# Crystals of space group I-4m2 compared by formation energy, density and mean nearest-neighbour distance

Using MACE-MPA-0+D3(BJ) in MACE 0.3.16, we computed the formation energy, density and mean nearest-neighbour distance of 14 crystals of space group I-4m2. The table summarizes what came out.

```
crystal,formation energy (eV/atom),density (g/cm³),mean nearest-neighbour distance (Å)
ZrHfTiSiO8,-3.3678,5.59,1.7928
ZrHfTi2O8,-3.3485,5.52,1.8595
ScTaSi2O8,-3.1624,5.36,1.7100
Hf2SiGeO8,-3.1324,7.19,1.7638
LaTaSi2O8,-3.0800,5.86,1.7490
LaNbSi2O8,-2.9742,4.78,1.7517
ZrHfSiPbO8,-2.7084,6.98,1.8828
Zr2SiPbO8,-2.6610,5.93,1.8880
NbSi2BiO8,-2.4937,5.70,1.7466
Mg2Zn3O5,-2.0770,4.48,1.9791
Sn2CO2,-0.5982,6.30,2.0388
AlIn2N3,-0.4882,6.06,2.0382
In5AsP4,-0.1791,4.85,2.5728
ZnHg4Te5,-0.1452,7.37,2.7872
```

The largest mean nearest-neighbour distance in the table belongs to ZnHg4Te5, and the smallest mean nearest-neighbour distance belongs to ScTaSi2O8. Sorting by formation energy and by mean nearest-neighbour distance gives broadly similar orders, since crystals with a higher formation energy tend to have a larger mean nearest-neighbour distance. NbSi2BiO8 and ZrHfTi2O8 go against this tendency. The formation energy of NbSi2BiO8 (-2.4937 eV/atom) is higher than that of ZrHfTi2O8 (-3.3485 eV/atom), yet its mean nearest-neighbour distance (1.7466 Å) is smaller than the mean nearest-neighbour distance of ZrHfTi2O8 (1.8595 Å). LaTaSi2O8 and ZrHfTiSiO8 are a further exception. The formation energy is higher for LaTaSi2O8 (-3.0800 eV/atom) than for ZrHfTiSiO8 (-3.3678 eV/atom), but the mean nearest-neighbour distance does not follow, since 1.7490 Å for LaTaSi2O8 is smaller than 1.7928 Å for ZrHfTiSiO8.